Computed values of distance to the site's neighbours and change in volume per atom for boron-doped crystals

The table below lists the distance to the site's neighbours and change in volume per atom of 6 boron-doped crystals, as calculated with PBEsol in VASP.

\begin{tabular}{lrrrr}
\hline
crystal & crystal structure & defect & mean distance to neighbours (Å) & change in volume (\%) \\
\hline
SiGeO4 & Cmmm & B-doped, cell of 24 atoms & 1.973 & 1.67 \\
SiC & R3m & B-doped, cell of 40 atoms & 1.947 & 1.09 \\
Ti2CN & R-3m & B-doped, cell of 28 atoms & 2.160 & 0.79 \\
Si3GeO8 & Cmmm & B-doped, cell of 48 atoms & 1.934 & 0.76 \\
SiGeSnN4 & Pm & B-doped, cell of 28 atoms & 1.800 & -0.08 \\
SiGeSn2 & P-4m2 & B-doped, cell of 32 atoms & 2.303 & -2.79 \\
\hline
\end{tabular}

The distance to the site's neighbours and the change in volume per atom appear to vary independently of each other in this set. Of the crystals listed, B-doped SiGeO4 has the largest change in volume per atom (1.67 %), while B-doped SiGeSn2 has the smallest change in volume per atom (−2.79 %).